**Computed maximum zone-centre phonon frequency without LO shift, minimum optical phonon frequency and mean nearest-neighbour distance for a set of crystals of space group I4mm**

Using PET-OMat-S calculations run in UPET, the maximum zone-centre phonon frequency without LO shift, minimum optical phonon frequency and mean nearest-neighbour distance were determined for 13 crystals of space group I4mm. The results are shown below. The mean atomic mass given in the table is not a calculated result but follows directly from the chemical formula.

| crystal | max. phonon at Γ, no LO shift (cm⁻¹) | mean atomic mass (u) | min. optical phonon at Γ (cm⁻¹) | mean nearest-neighbour distance (Å) |
|---|---|---|---|---|
| Fe2Co2Ni | 292 | 57.65 | 108.07 | 2.466 |
| CoNiRu | 253 | 72.90 | 165.24 | 2.510 |
| Al3RuW | 399 | 73.17 | 124.17 | 2.618 |
| VWSi | 353 | 87.62 | 193.59 | 2.646 |
| Ti2VW2N5 | 678 | 58.44 | -94.57 | 2.091 |
| NbNiWSi6 | 494 | 55.99 | 72.24 | 2.461 |
| Cs2YInBrCl5 | 260 | 72.67 | -31.69 | 2.926 |
| Al6CuIrMo | 339 | 57.07 | 81.08 | 2.539 |
| Pt3W4 | 211 | 188.66 | 34.64 | 2.747 |
| TiNb2CN2 | 606 | 45.62 | 145.71 | 2.156 |
| AlNiCu | 302 | 49.74 | 194.40 | 2.476 |
| MnFeCo | 287 | 56.57 | 229.90 | 2.453 |
| WSnO5 | 983 | 54.65 | -148.18 | 1.886 |

- Among all entries, the largest mean nearest-neighbour distance is found for Cs2YInBrCl5 and the smallest mean nearest-neighbour distance for WSnO5, with values of 2.926 Å and 1.886 Å respectively.
- Sorting the crystals by mean atomic mass reveals a general tendency for the mean nearest-neighbour distance to be larger where the mean atomic mass is higher.
- A counterexample is provided by Ti2VW2N5, whose mean atomic mass of 58.44 u is higher than the 49.74 u of AlNiCu, while its mean nearest-neighbour distance of 2.091 Å is smaller than that of AlNiCu, which is 2.476 Å.

An imaginary phonon frequency is shown in the table as a negative value. Any such value means that this form of the structure is not stable.